Point defects in crystals that contain molybdenum: substitution energy, change in volume per atom and distance to the site's neighbours

Calculations with PET-OMat-S in UPET gave the substitution energy, change in volume per atom and distance to the site's neighbours of 10 point defects in crystals that contain molybdenum. The table below shows the results.

```
crystal     crystal structure                                                              defect  substitution energy (eV)  change in volume (%)  mean distance to neighbours (Å)
VMoN2                   P-3m1                                          Ti-doped, cell of 32 atoms                     -1.97                -0.238                           2.0915
MoN                      Amm2  W-doped, −3% biaxial strain in the (10-10) plane, cell of 32 atoms                      0.41                 0.062                           2.1365
Mo3B2                  P4/mbm                                           P-doped, cell of 30 atoms                      0.60                 1.900                           2.1417
HfTi2MoN4                P3m1                                          Zr-doped, cell of 32 atoms                      0.07                 0.237                           2.2574
Pt2MoSi3               Pmc2_1                                          Ge-doped, cell of 24 atoms                      0.56                 0.695                           2.6484
W2MoSi4Ge2                 Cm                                          Zn-doped, cell of 27 atoms                      1.00                 0.475                           2.6738
Mo                        bcc                                           V-doped, cell of 32 atoms                     -0.46                -0.483                           2.7186
MoSi2                  P6_222                                          Bi-doped, cell of 27 atoms                      4.17                 4.250                           2.7757
TaMo                     Cmmm                                          Nb-doped, cell of 32 atoms                      0.07                 0.007                           2.7977
RuMo                  WC type                                          Au-doped, cell of 36 atoms                      0.30                 0.602                           2.8037
```

The change in volume per atom and the substitution energy tend to rise together. A larger change in volume per atom usually goes with a higher substitution energy. The tendency does not hold for Ge-doped Pt2MoSi3 and Zn-doped W2MoSi4Ge2. The change in volume per atom of Ge-doped Pt2MoSi3 is larger: 0.695 % against 0.475 %. But its substitution energy is lower: 0.56 eV against 1.00 eV. Of the crystals in the table, Bi-doped MoSi2 has the highest substitution energy, at 4.17 eV. Ti-doped VMoN2 has the lowest, at -1.97 eV. Only neutral defects are considered. The pure elements serve as the source and sink of the exchanged atoms.